The volume per atom and maximum zone-centre phonon frequency without LO shift of crystals that contain lead

The table below gives the volume per atom and maximum zone-centre phonon frequency without LO shift of 11 crystals that contain lead, calculated with SevenNet-0 in SevenNet. The mean atomic mass in the table is not a calculated result. It follows directly from the chemical formula.

```json
[
  {"crystal": "AuGe2Pb2 (Aea2)", "mean atomic mass (u)": 151.3, "volume per atom (Å³)": 24.86, "max. phonon at Γ, no LO shift (cm⁻¹)": 160.8},
  {"crystal": "Zr2Pb3Se7 (I4/mmm)", "mean atomic mass (u)": 113.1, "volume per atom (Å³)": 28.87, "max. phonon at Γ, no LO shift (cm⁻¹)": 234.8},
  {"crystal": "ZrHfPb2O6 (P4mm)", "mean atomic mass (u)": 78.0, "volume per atom (Å³)": 14.88, "max. phonon at Γ, no LO shift (cm⁻¹)": 751.4},
  {"crystal": "Zr2HfPb3O9 (Cmmm)", "mean atomic mass (u)": 75.1, "volume per atom (Å³)": 14.78, "max. phonon at Γ, no LO shift (cm⁻¹)": 785.1},
  {"crystal": "Zn6SnPbO2 (Fm-3m)", "mean atomic mass (u)": 75.0, "volume per atom (Å³)": 16.70, "max. phonon at Γ, no LO shift (cm⁻¹)": 182.6},
  {"crystal": "BaSrHfPbO6 (Pmm2)", "mean atomic mass (u)": 70.7, "volume per atom (Å³)": 15.33, "max. phonon at Γ, no LO shift (cm⁻¹)": 718.7},
  {"crystal": "CeIn2PbO6 (R32)", "mean atomic mass (u)": 67.3, "volume per atom (Å³)": 14.39, "max. phonon at Γ, no LO shift (cm⁻¹)": 590.2},
  {"crystal": "SrCa6Pb (P4/mmm)", "mean atomic mass (u)": 66.9, "volume per atom (Å³)": 39.06, "max. phonon at Γ, no LO shift (cm⁻¹)": 154.8},
  {"crystal": "Sr3Hf2PbO9 (P-3m1)", "mean atomic mass (u)": 64.7, "volume per atom (Å³)": 14.66, "max. phonon at Γ, no LO shift (cm⁻¹)": 811.5},
  {"crystal": "Sn3PbO8 (Cmmm)", "mean atomic mass (u)": 57.6, "volume per atom (Å³)": 13.09, "max. phonon at Γ, no LO shift (cm⁻¹)": 664.8},
  {"crystal": "SrZr2PbO6 (P4mm)", "mean atomic mass (u)": 57.3, "volume per atom (Å³)": 15.05, "max. phonon at Γ, no LO shift (cm⁻¹)": 746.4}
]
```

A higher maximum zone-centre phonon frequency without LO shift usually goes with a smaller volume per atom in this table. This is a tendency, and it has exceptions. The tendency does not hold everywhere. Take ZrHfPb2O6 and CeIn2PbO6: ZrHfPb2O6 has the higher maximum zone-centre phonon frequency without LO shift, 751.4 cm⁻¹ against 590.2 cm⁻¹, but its volume per atom of 14.88 Å³ is larger than the 14.39 Å³ of CeIn2PbO6. If we split the table, the 8 crystals that contain oxygen average 656.3 cm⁻¹ in maximum zone-centre phonon frequency without LO shift, and the rest average 183.5 cm⁻¹. The highest maximum zone-centre phonon frequency without LO shift in the table belongs to Sr3Hf2PbO9, at 811.5 cm⁻¹, and the lowest to SrCa6Pb, at 154.8 cm⁻¹.